### Crystals of space group P4/mmm that contain silver and their transverse speed of sound and density

The table holds 11 crystals of space group P4/mmm that contain silver. It lists their transverse speed of sound and density. MACE 0.3.16 was used to compute these with MACE-MPA-0.

```
crystal    transverse speed of sound (km/s)  density (g/cm³)
InAgPt6                                1.75             17.8
CuAgPt2                                1.81             15.3
AgRh3                                  2.56             11.5
AgPd                                   1.86             10.7
InNiCuAg                               1.75              9.3
Mn2NiAg                                2.44              7.9
Al2CoAg                                2.81              6.6
Cd2AgCCl                               1.86              6.6
SrAgO2                                 2.57              6.2
Y3Zn2Ag                                2.32              6.0
Cs2AgSbI6                              1.27              4.6
```

Of all crystals here, InAgPt6 has the highest density. Its value is 17.8 g/cm³. The lowest density is that of Cs2AgSbI6, at 4.6 g/cm³. Knowing the density does not help to predict the transverse speed of sound for these crystals.